Table of formation energy, band gap and mean nearest-neighbour distance for crystals that contain fluorine

This table gives formation energy, band gap and mean nearest-neighbour distance for 17 crystals that contain fluorine. None of these values are measured. They come from r2SCAN calculations carried out in VASP 6.6.1.

| crystal | formation energy (eV/atom) | band gap (eV) | mean nearest-neighbour distance (Å) |
|---|---|---|---|
| VTlAgF6 (F-43m) | -2.457 | 0.00 | 2.046 |
| KNb4O5F (P4/mmm) | -2.592 | 0.00 | 2.171 |
| BaZnAsF (P4/nmm) | -2.130 | 0.58 | 2.607 |
| Rb2CoF6 (Fm-3m) | -2.493 | 0.86 | 2.107 |
| Ba2NF (R-3m) | -2.002 | 1.20 | 2.797 |
| InF3 (Fm-3m) | -2.304 | 1.33 | 2.333 |
| La2Lu2N3F3 (Pm) | -2.773 | 1.56 | 2.304 |
| Na2PdF6 (Fm-3m) | -2.173 | 2.49 | 2.093 |
| Zn2SnF6 (P-62m) | -2.405 | 3.17 | 2.087 |
| GaSnF5 (Immm) | -2.625 | 3.40 | 1.952 |
| K4Mg3NiF12 (Im-3m) | -3.369 | 3.64 | 2.148 |
| Tl3SiF7 (P4/mbm) | -2.684 | 3.94 | 2.110 |
| ZnF2 (rutile) | -2.597 | 4.20 | 2.018 |
| Zn2BeF6 (C222) | -2.761 | 5.59 | 1.702 |
| YF3 (Fm-3m) | -4.224 | 6.53 | 2.392 |
| ZnBe2F6 (C222) | -3.135 | 6.65 | 1.584 |
| Y3AlF12 (Im-3m) | -4.216 | 7.39 | 1.997 |

The formation energy and the band gap tend to move in opposite directions here: a higher formation energy usually comes with a smaller band gap. Compare Na2PdF6 with KNb4O5F. Although Na2PdF6 has the higher formation energy (-2.173 eV/atom versus -2.592 eV/atom), its band gap of 2.49 eV is larger than the 0.00 eV of KNb4O5F.